**Calculated longitudinal speed of sound, density and Poisson's ratio for a set of crystals of space group Cm that contain phosphorus**

The longitudinal speed of sound, density and Poisson's ratio of 14 crystals of space group Cm that contain phosphorus were determined by PET-MAD-S 1.6 calculations in UPET 0.3.1 and are presented below.

| crystal | longitudinal speed of sound (km/s) | density (g/cm³) | Poisson's ratio |
|---|---|---|---|
| Nb2AsP | 6.3 | 7.227 | 0.2530 |
| TaNbP4 | 6.2 | 6.861 | 0.2276 |
| Ta3NbAs2P2 | 5.4 | 10.617 | 0.2421 |
| AlGa3Bi2SbP | 3.9 | 5.989 | 0.2495 |
| Ga4InP5 | 5.6 | 4.290 | 0.2489 |
| Al2Ga2P3N | 7.1 | 3.559 | 0.2414 |
| Al2InAsP2 | 5.7 | 3.693 | 0.2668 |
| Al6SbAs3P2 | 5.9 | 3.411 | 0.2569 |
| Al2B4P5N | 10.3 | 2.878 | 0.2046 |
| Al2PN | 9.1 | 2.795 | 0.2687 |
| Al2GaPN2 | 8.4 | 3.785 | 0.2588 |
| AlGaIn2P4 | 5.5 | 4.082 | 0.2703 |
| Al3In2Sb2P3 | 5.0 | 4.147 | 0.2799 |
| K8Sb5P | 3.1 | 2.955 | 0.2380 |

The highest Poisson's ratio in the table, 0.2799, belongs to Al3In2Sb2P3, and the lowest, 0.2046, to Al2B4P5N. A comparison of the longitudinal speed of sound with the Poisson's ratio yields no discernible pattern across this set. Separating the 4 crystals that contain indium from the rest gives mean Poisson's ratio values of 0.2665 and 0.2441, respectively.